The following table covers 6 point defects in crystals that contain lithium. It shows their calculated maximum gap near the Fermi level and maximum atomic spin moment, obtained with PBE+D3(BJ) in VASP.

| crystal | crystal structure | defect | max. gap near the Fermi level (eV) | max. spin moment of an atom (μB) |
|---|---|---|---|---|
| LiAgAu2I8 | P-1 | I vacancy (next to 1 Au and 2 Li), cell of 23 atoms | 1.720 | 0.190 |
| LiH3CS3 | Pna2_1 | H vacancy (site 3 of 3), cell of 63 atoms | 1.715 | 0.249 |
| LiH2N | P4_2/ncm | 6.25% Mn | 1.193 | 3.500 |
| LiAuI4 | P2_1/c | I vacancy (2-fold site), cell of 23 atoms | 1.705 | 0.228 |
| LiHO | P4/nmm | Mn-doped, −1% biaxial strain in the (001) plane, cell of 24 atoms | 1.936 | 3.733 |
| NaLiNb2Br12 | Pc | S-doped, cell of 32 atoms | 1.035 | 0.330 |

Put the maximum gap near the Fermi level column next to the maximum atomic spin moment column and no pattern appears. In this set there is no clear link between them. The maximum atomic spin moment is largest for Mn-doped LiHO (3.733 μB) and smallest for the I vacancy in LiAgAu2I8 (0.190 μB).